Calculated surface energy and mean nearest-neighbour distance for films that contain arsenic

For 11 films that contain arsenic I calculated the surface energy and mean nearest-neighbour distance with SevenNet-0, using SevenNet 0.13.0. The results are in the table below.

<table>
<tr><th>crystal</th><th>crystal structure</th><th>film</th><th>surface energy (J/m²)</th><th>mean nearest-neighbour distance (Å)</th></tr>
<tr><td>V2AsC(11-20)</td><td>P6_3/mmc</td><td>6.1 Å</td><td>2.0</td><td>2.1242</td></tr>
<tr><td>In2AsN(11-20)</td><td>R3m</td><td>3.9 Å</td><td>0.3</td><td>2.2446</td></tr>
<tr><td>Ga2BSb2As(100)</td><td>Imm2</td><td>7.9 Å</td><td>0.3</td><td>2.2797</td></tr>
<tr><td>SrFe2As2(100)</td><td>I4/mmm</td><td>4.0 Å</td><td>1.0</td><td>2.4231</td></tr>
<tr><td>LiCoAs(001)</td><td>P4/nmm</td><td>12.1 Å</td><td>0.3</td><td>2.4515</td></tr>
<tr><td>TiRhAs(110)</td><td>half-Heusler</td><td>10.3 Å</td><td>1.1</td><td>2.4640</td></tr>
<tr><td>Zr4As4C(100)</td><td>I4/mmm</td><td>7.0 Å</td><td>0.8</td><td>2.4685</td></tr>
<tr><td>NbVAsP(100)</td><td>Imm2</td><td>6.6 Å</td><td>1.6</td><td>2.4716</td></tr>
<tr><td>AlGa2SbAs2(010)</td><td>Imm2</td><td>4.1 Å</td><td>0.4</td><td>2.4719</td></tr>
<tr><td>Zn2GeSnAs4(100)</td><td>I-4</td><td>14.4 Å</td><td>0.5</td><td>2.4956</td></tr>
<tr><td>Al5GaAs6(100)</td><td>C2/m</td><td>6.7 Å</td><td>0.3</td><td>2.5277</td></tr>
</table>

Knowing the surface energy of a crystal here tells you little about its mean nearest-neighbour distance. Mean nearest-neighbour distance ranges from 2.1242 Å for V2AsC(11-20) up to 2.5277 Å for Al5GaAs6(100).